The table lists the Young's modulus, Debye temperature, net spin moment per atom and elastic constant C13 of 6 crystals of three elements, calculated with PBEsol in the unnamed plane-wave code.

```
crystal,structure,Young's modulus (GPa),elastic Debye temperature (K),net moment per atom (μB),C13 (GPa)
LiCuO2,R-3m,178.92,610,0.000,65.3
NaMnP,P4/nmm,84.23,396,0.430,24.6
MnFe2Pt5,I4/mmm,257.51,333,1.431,181.9
Na3CrBr6,P-31c,17.22,148,0.300,11.6
MnNiF6,R-3,86.32,444,0.625,32.8
YMnAl,P4/nmm,85.36,320,0.785,57.3
```

Where the Young's modulus is higher, the elastic constant C13 is mostly higher too. MnNiF6 departs from this pattern relative to YMnAl. Its Young's modulus is higher, 86.32 GPa against 85.36 GPa, while its elastic constant C13 is lower, 32.8 GPa against 57.3 GPa. MnFe2Pt5 has the highest elastic constant C13, 181.9 GPa, while Na3CrBr6 has the lowest, 11.6 GPa.